## Progress table: surface energy and mean nearest-neighbour distance of films with (110) faces

The table below lists the surface energy and mean nearest-neighbour distance I have calculated so far for 16 films with (110) faces, using PET-OMat-S in UPET.

| crystal | crystal structure | film | surface energy (J/m²) | mean nearest-neighbour distance (Å) |
|---|---|---|---|---|
| Si2N2O(110) | Cmc2_1 | 9.4 Å | 1.87 | 1.661 |
| CoNi3B2(110) | Fmm2 | 5.4 Å | 2.41 | 2.029 |
| Ti2CN(110) | P4/mmm | 4.2 Å | 1.48 | 2.064 |
| Fe3Si(110) | Fm-3m | 5.9 Å | 2.17 | 2.409 |
| Fe2CoNi(110) | P4/mmm | 6.2 Å | 2.06 | 2.415 |
| PdPtSi(110) | half-Heusler | 4.1 Å | 1.26 | 2.417 |
| FeCoNi2(110) | P4mm | 6.9 Å | 2.47 | 2.432 |
| NiPtSiGe(110) | P4mm | 7.0 Å | 0.69 | 2.435 |
| FeNi(110) | P4/mmm | 7.0 Å | 2.49 | 2.473 |
| Cd3SeS2(110) | Cmc2_1 | 12.6 Å | 0.27 | 2.553 |
| WMoSi2Ge2(110) | C2/m | 6.0 Å | 1.72 | 2.577 |
| AlPd(110) | CsCl type | 10.9 Å | 1.09 | 2.611 |
| PbSnS2(110) | P4/mmm | 14.6 Å | 0.16 | 2.808 |
| MgTi(110) | CsCl type | 7.1 Å | 1.32 | 2.820 |
| RbNaICl(110) | P4mm | 9.7 Å | 0.09 | 2.955 |
| KTlI2(110) | P4/mmm | 15.3 Å | 0.09 | 3.619 |

As far as I can see, the surface energy tends to run against the mean nearest-neighbour distance: where the mean nearest-neighbour distance is larger, the surface energy is usually lower. The trend does not hold for FeNi(110) and Ti2CN(110). Although the mean nearest-neighbour distance of FeNi(110) is larger (2.473 Å compared with 2.064 Å), its surface energy of 2.49 J/m² is higher than the 1.48 J/m² of Ti2CN(110). I also found FeCoNi2(110) and Si2N2O(110) to go against the trend. The mean nearest-neighbour distance of FeCoNi2(110) is larger, at 2.432 Å compared with 1.661 Å for Si2N2O(110), but its surface energy is higher, at 2.47 J/m² against 1.87 J/m². Averaged over the 4 crystals that contain iron, the surface energy is 2.30 J/m². For the rest it is 1.04 J/m². Fe3Si(110) and NiPtSiGe(110) have nearly the same mean nearest-neighbour distance (2.409 Å and 2.435 Å), yet their surface energy differs clearly, at 2.17 J/m² against 0.69 J/m².